The table lists the density of states near the Fermi level and Fermi velocity of 8 crystals of space group P4/mmm, calculated with r2SCAN in GPAW. Before these calculations, the structures had been relaxed with PBE. The mean atomic mass is simply worked out from the formula, not obtained from the calculations.

```
crystal  DOS within 0.2 eV of the Fermi level (states/eV per atom)  mean atomic mass (u)  mean Fermi velocity (×10⁵ m/s)
InCuTe2                                                      0.494                108.39                            6.67
AlCu                                                         0.324                 45.26                            9.29
AgPt                                                         0.519                151.48                            6.53
Ta2Cu                                                        0.603                141.82                            4.62
FeSi2                                                        0.339                 37.34                            2.46
AgInTe2                                                      0.456                119.47                            7.52
TaNbC2                                                       0.323                 74.47                            8.89
CdCuO2                                                       0.185                 51.99                            6.40
```

There is a general trend in the table. When the mean atomic mass is higher, the density of states near the Fermi level is in most cases higher as well. The trend does not hold for TaNbC2 and FeSi2. Although TaNbC2 has the higher mean atomic mass, 74.47 u compared with 37.34 u, its density of states near the Fermi level of 0.323 states/eV per atom is lower than that of FeSi2, 0.339 states/eV per atom. The density of states near the Fermi level ranges from 0.185 states/eV per atom for CdCuO2 to 0.603 states/eV per atom for Ta2Cu.